# Table of effective electron mass, minimum direct gap and volume per atom for crystals that contain magnesium

The effective electron mass, minimum direct gap and volume per atom shown here for 12 crystals that contain magnesium come from PBE calculations run in the unnamed code. Unlike the other columns, the mean atomic mass is simply worked out from each formula.

| crystal | electron mass (mₑ) | minimum direct gap (eV) | volume per atom (Å³) | mean atomic mass (u) |
|---|---|---|---|---|
| RbMg2AsSe (I-4m2) | 0.14 | 0.65 | 32.94 | 57.6 |
| MgCo2O4 (Pmmn) | 1.06 | 0.65 | 9.78 | 29.5 |
| MgSe (rock salt) | 0.29 | 2.40 | 20.89 | 51.6 |
| MgSc2PbO6 (P-6m2) | 0.60 | 0.97 | 12.87 | 41.7 |
| CaMg2HgS4 (R3m) | 0.42 | 1.63 | 20.24 | 52.2 |
| BaMgTi2O6 (R3m) | 2.19 | 2.71 | 12.90 | 35.3 |
| MgZn2Se3 (Pmm2) | 0.13 | 1.51 | 24.66 | 65.3 |
| MgAlInO4 (R3m) | 0.30 | 2.69 | 11.52 | 32.9 |
| MgZnCd4Te6 (Cm) | 0.08 | 0.84 | 34.76 | 108.7 |
| Mg2ZnCd3Se5S (P3m1) | 0.13 | 0.91 | 27.16 | 73.2 |
| MgZnCd2O4 (P3m1) | 0.12 | 0.41 | 14.49 | 47.3 |
| Mg4ZnO5 (I4/m) | 0.32 | 3.65 | 9.73 | 24.3 |

The effective electron mass ranges from 0.08 mₑ for MgZnCd4Te6 up to 2.19 mₑ for BaMgTi2O6. Crystals with a higher mean atomic mass tend to have a smaller effective electron mass.

RbMg2AsSe doesn't follow this tendency: its mean atomic mass is higher than that of MgZnCd2O4 (57.6 u against 47.3 u), yet its effective electron mass is larger (0.14 mₑ against 0.12 mₑ). The same happens with BaMgTi2O6 and Mg4ZnO5: BaMgTi2O6 has the higher mean atomic mass, 35.3 u versus 24.3 u, while its effective electron mass is larger, 2.19 mₑ versus 0.32 mₑ. On average, the effective electron mass is 0.77 mₑ for the 6 crystals that contain oxygen and 0.20 mₑ for the rest.

PBE usually gives volumes slightly larger than measured, so the densities come out slightly too low. Calculations like these don't show whether all of these crystals can actually be made, and some of them exist only on paper.